This table gives 10 crystals that contain oxygen with their effective hole mass and effective electron mass, calculated in CP2K 2026.2 with LDA. All structures had been relaxed with PBEsol before these calculations. Mean atomic mass is not a calculated result. It follows from the formula.

| crystal | hole mass (mₑ) | electron mass (mₑ) | mean atomic mass (u) |
|---|---|---|---|
| MgAl2O4 (spinel) | 2.4 | 0.38 | 20.32 |
| Si3SnO8 (R3m) | 1.9 | 0.77 | 27.58 |
| ScInB2O6 (R-3) | 1.5 | 0.72 | 27.74 |
| ZnCoSiO4 (Imma) | 3.7 | 2.10 | 30.91 |
| ZnCr2O4 (I4_1/amd) | 2.4 | 0.90 | 33.34 |
| Al2GaInO6 (R3) | 1.8 | 0.30 | 33.45 |
| SiGeSnO6 (P1) | 3.5 | 0.47 | 35.05 |
| ZnGa4CdO8 (F-43m) | 1.9 | 0.21 | 41.76 |
| YGa2InO6 (P-3m1) | 1.9 | 0.29 | 43.92 |
| TiSnPb2O6 (Fm-3m) | 0.5 | 0.27 | 67.70 |

On the whole, mean atomic mass runs against effective electron mass: the larger the effective electron mass, the lower the mean atomic mass, with exceptions. Compare ZnCr2O4 and MgAl2O4. ZnCr2O4 has a larger effective electron mass (0.90 mₑ vs 0.38 mₑ), but its mean atomic mass is higher: 33.34 u vs 20.32 u. For the 3 crystals that contain silicon, mean effective electron mass is 1.11 mₑ. For all others it is 0.44 mₑ.

These results do not tell whether every crystal here can be made, and some exist only on paper.